## Lattice parameter a, density and formation energy of crystals of space group P-62m that contain magnesium

Below are the lattice parameter a, density and formation energy of 8 crystals of space group P-62m that contain magnesium. The calculations used SevenNet-0 as implemented in SevenNet. The mean atomic mass is not a calculated result. It follows directly from the formula.

| crystal | mean atomic mass (u) | a (Å) | density (g/cm³) | formation energy (eV/atom) |
|---|---|---|---|---|
| Li5Mg | 9.83 | 5.2890 | 0.82 | −0.017 |
| Mg2SnF6 | 31.26 | 5.1526 | 3.72 | −2.955 |
| MgFeGe | 50.93 | 6.3340 | 5.62 | −0.218 |
| YMgGa | 60.98 | 7.3301 | 4.44 | −0.508 |
| LaMgGa | 77.65 | 7.5604 | 5.04 | −0.488 |
| GdMgGa | 83.76 | 7.3931 | 5.97 | −0.497 |
| MgGaAu | 97.00 | 7.7476 | 8.92 | −0.297 |
| YMgTl | 105.86 | 7.5875 | 6.80 | −0.353 |

There is a tendency for the lattice parameter a to be larger when the mean atomic mass is higher. Mg2SnF6 and Li5Mg go against this tendency. Mg2SnF6 has the higher mean atomic mass (31.26 u against 9.83 u), yet its lattice parameter a is smaller: 5.1526 Å against 5.2890 Å. The mean lattice parameter a is 7.5078 Å among the 4 crystals that contain gallium and 6.0908 Å among the rest.